The table lists density and density of states near the Fermi level for 13 crystals that contain titanium, calculated with r2SCAN in the unnamed plane-wave code. The atomic mass column is taken from the formula and was not calculated.

| crystal | structure | density (g/cm³) | mean atomic mass (u) | DOS within 0.2 eV of the Fermi level (states/eV per atom) |
|---|---|---|---|---|
| TiW7 | P-4m2 | 17.2 | 166.8 | 0.639 |
| TiC | rock salt | 4.9 | 29.9 | 0.129 |
| Ti2NbCN2 | I4mm | 6.2 | 38.1 | 0.316 |
| TiTa2Al | P4/mmm | 10.7 | 109.2 | 1.084 |
| TiMo3N4 | C2/m | 8.2 | 49.0 | 0.393 |
| TiTaAl5Mo | P4/mmm | 6.1 | 57.5 | 0.531 |
| Ti5C2N3 | P-6m2 | 5.0 | 30.5 | 0.707 |
| TiZnPt2 | Heusler | 14.0 | 125.9 | 0.612 |
| LaY2TiO6 | P3m1 | 5.8 | 46.1 | 0.226 |
| TiNb4CN4 | R3m | 7.6 | 48.8 | 0.423 |
| TiTaCN | Pmm2 | 9.8 | 63.7 | 0.640 |
| TiPtSi2 | Pmmm | 8.8 | 74.8 | 0.519 |
| ZrHfTi2N4 | P4/mmm | 8.1 | 52.7 | 0.404 |

The density ranges from 4.9 g/cm³ for TiC to 17.2 g/cm³ for TiW7. Crystals with a higher mean atomic mass mostly have a higher density. Not every pair follows this. For TiTaAl5Mo the mean atomic mass is 57.5 u, for TiMo3N4 it is 49.0 u, yet the density of TiTaAl5Mo, at 6.1 g/cm³, is lower than the 8.2 g/cm³ of TiMo3N4. Although the atoms of TiTaAl5Mo are heavier than those of TiMo3N4, each takes up 15.7 Å³ against 9.9 Å³. Since density is mean atomic mass divided by volume per atom, that is the full reason TiTaAl5Mo is less dense. The 5 crystals that contain carbon have a mean density of 6.7 g/cm³. The others average 9.9 g/cm³.